**Computed values for crystals of space group P4/mmm: formation energy and volume per atom**

Listed here are 14 crystals of space group P4/mmm with their formation energy and volume per atom, all calculated with PBEsol using VASP.

| crystal | formation energy (eV/atom) | volume per atom (Å³) |
|---|---|---|
| Cs2SnPbBr6 | -1.376 | 39.53 |
| Cs2AgSbBr6 | -1.177 | 34.52 |
| Sr5AlCd4 | -0.274 | 31.04 |
| CdPb3Te3Se | -0.336 | 30.77 |
| Sr6SeCN2 | -0.402 | 24.83 |
| Ca6GeSnO2 | -1.672 | 21.13 |
| SmTi2AlN | -0.761 | 16.41 |
| Ba2CeZrO6 | -3.279 | 15.97 |
| Al4NiCu | -0.228 | 15.35 |
| LaTiSO2 | -2.634 | 14.77 |
| Co2AuSn | 0.077 | 14.02 |
| Ba2TaPO6 | -2.580 | 13.34 |
| NbMoCN | -0.490 | 10.41 |
| HfVO4 | -2.823 | 9.65 |

The values of formation energy span the interval between Ba2CeZrO6, with -3.279 eV/atom, and Co2AuSn, with 0.077 eV/atom. In this table the formation energy and the volume per atom show no clear relation. The calculations do not indicate whether all the crystals can be prepared, and some have so far existed only on paper.